Computed density, longitudinal speed of sound and volume per atom of crystals that contain strontium

Each row is one of 12 crystals that contain strontium. The columns give the density, longitudinal speed of sound and volume per atom. These are calculated values, obtained with rigid-ion Morse in LAMMPS 22 Jul 2025.

| crystal | structure | density (g/cm³) | longitudinal speed of sound (km/s) | volume per atom (Å³) |
|---|---|---|---|---|
| SrCaGe2O6 | Pmma | 5.638 | 8.01 | 10.87 |
| Ba2SrCaTi4O12 | I4/mmm | 5.311 | 7.32 | 12.28 |
| Sr4CaO5 | I4/m | 4.789 | 5.45 | 16.31 |
| SrZrAl2O6 | P4/mmm | 5.367 | 7.74 | 10.17 |
| Sr4ZrO6 | R-3c | 4.992 | 4.85 | 16.26 |
| Sr2MnO3 | C2/c | 4.803 | 4.46 | 16.03 |
| SrCaZr2O6 | Imm2 | 4.948 | 7.70 | 13.63 |
| Sr3Zr2SnO9 | Cmmm | 5.565 | 7.36 | 14.09 |
| SrCaZr2O6 | Cmmm | 4.909 | 7.83 | 13.74 |
| BaSrZrO4 | Cmcm | 5.479 | 5.91 | 16.46 |
| Sr3Al2O6 | I4/mmm | 4.775 | 5.93 | 13.05 |
| BaSrGe2O6 | P4/mmm | 6.664 | 7.02 | 11.62 |

The longitudinal speed of sound is highest for SrCaGe2O6 and lowest for Sr2MnO3. The values are 8.01 km/s and 4.46 km/s. As a rule of thumb, a larger volume per atom comes with a lower longitudinal speed of sound in this table. Some crystals do not follow it.

One exception is SrCaZr2O6 (Cmmm). It has a larger volume per atom than BaSrGe2O6 (13.74 Å³ against 11.62 Å³), but its longitudinal speed of sound is higher (7.83 km/s against 7.02 km/s). The 5 crystals that contain calcium have a mean longitudinal speed of sound of 7.26 km/s. The others have a mean of 6.18 km/s.

Not all of these crystals may be possible to make. Calculations of this kind do not show this. Some exist only on paper.